# Table of maximum zone-centre phonon frequency without LO shift, degree of spin polarisation near the Fermi level and maximum atomic spin moment for crystals of four elements

Below are 7 crystals of four elements with their maximum zone-centre phonon frequency without LO shift, degree of spin polarisation near the Fermi level and maximum atomic spin moment, each calculated with PBEsol using the unnamed plane-wave code.

```
crystal              max. phonon at Γ, no LO shift (cm⁻¹)  degree of spin polarisation (%)  max. spin moment of an atom (μB)
Eu2HgTe2Se (I4/mmm)                                 169.8                            93.46                               6.7
Ba2TiMnSe6 (P-3m1)                                  288.8                             7.12                               2.7
TiAl5AgMo (P4/mmm)                                  330.0                             2.96                               0.5
MnAlNiIr (Pmmm)                                     359.4                            11.78                               3.4
VCrCN (P4/mmm)                                      572.0                            24.69                               1.0
Sr2TiFeO6 (P4/mmm)                                  708.8                            53.38                               2.5
Sr2VReO6 (Fm-3m)                                    733.9                             2.71                               0.3
```

The maximum zone-centre phonon frequency without LO shift ranges from 169.8 cm⁻¹ for Eu2HgTe2Se to 733.9 cm⁻¹ for Sr2VReO6. Maximum atomic spin moment and maximum zone-centre phonon frequency without LO shift mostly move in opposite directions here. Sr2TiFeO6 runs against this: its maximum atomic spin moment is larger than that of TiAl5AgMo (2.5 μB against 0.5 μB), but its maximum zone-centre phonon frequency without LO shift is higher (708.8 cm⁻¹ against 330.0 cm⁻¹).